The table lists 7 point defects in crystals that contain scandium with their defect formation energy, density of states near the Fermi level and outward shift of the neighbours, calculated with PBE in VASP.

```
crystal     crystal structure                                                                                                defect  defect formation energy (eV)  DOS within 0.4 eV of the Fermi level (states/eV per atom)  mean outward shift of neighbours (Å)
Sc2In                P6_3/mmc                                                           Sc vacancy (14-fold site), cell of 35 atoms                         1.280                                                      1.096                                -0.035
Sc4Al2CuIr               R-3m  Sc vacancy (next to 4 Al, 3 Cu and 1 Ir), +0.5% biaxial strain in the (0001) plane, cell of 31 atoms                         1.654                                                      0.657                                -0.576
ScTaInC                 P-6m2                                                  In vacancy (next to 6 In and 6 Ta), cell of 31 atoms                         2.833                                                      0.497                                -0.014
ScV4N5                 P4/mmm                                                                           V vacancy, cell of 29 atoms                         3.254                                                      0.492                                 0.103
Sc4Ir7Si6               Im-3m                                                                   Sc-on-Si antisite, cell of 34 atoms                         1.230                                                      0.445                                 0.079
ScSb                rock salt                                                                   Sc-on-Sb antisite, cell of 32 atoms                         5.381                                                      0.443                                 0.121
Sc3AlC                  Pm-3m                                                                    C-on-Al antisite, cell of 40 atoms                         3.296                                                      0.345                                -0.003
```

Where the density of states near the Fermi level is higher, the outward shift of the neighbours is mostly smaller. An exception is the V vacancy in ScV4N5: its density of states near the Fermi level is higher than that of the C-on-Al antisite in Sc3AlC (0.492 states/eV per atom against 0.345 states/eV per atom), yet its outward shift of the neighbours is larger (0.103 Å against -0.003 Å). The Sc-on-Sb antisite in ScSb has the largest outward shift of the neighbours (0.121 Å) and the Sc vacancy in Sc4Al2CuIr the smallest outward shift of the neighbours (-0.576 Å). The defects are neutral, and their energies are for atoms exchanged with the pure elements.